### Crystals that contain gallium compared by formation energy, mean nearest-neighbour distance and density

The formation energy, mean nearest-neighbour distance and density of 7 crystals that contain gallium were calculated with MACE 0.3.16 at the MACE-MPA-0+D3(BJ) level and are collected in the table.

```
crystal     structure  formation energy (eV/atom)  mean nearest-neighbour distance (Å)  density (g/cm³)
TiTaGaO6       P4_2nm                     -2.8197                               1.9733              6.7
MgAlGaO4         Imma                     -2.7837                               1.9431              4.4
ZnGa2S4           I-4                     -0.8401                               2.3040              3.8
Ga3InSe2S2       P3m1                     -0.6188                               2.4545              4.6
GaAlAs2            Cm                     -0.3706                               2.4560              4.5
Ga5InAs3P3         Pm                     -0.3258                               2.4013              4.8
Ga3Sb2As       Cmc2_1                     -0.1633                               2.5268              5.5
```

- In most cases a crystal with a larger mean nearest-neighbour distance also has a higher formation energy.
- Not every pair fits. TiTaGaO6 has a mean nearest-neighbour distance of 1.9733 Å and MgAlGaO4 one of 1.9431 Å, yet the formation energy of TiTaGaO6 (-2.8197 eV/atom) is lower than that of MgAlGaO4 (-2.7837 eV/atom).
- The largest mean nearest-neighbour distance belongs to Ga3Sb2As (2.5268 Å), the smallest mean nearest-neighbour distance to MgAlGaO4 (1.9431 Å).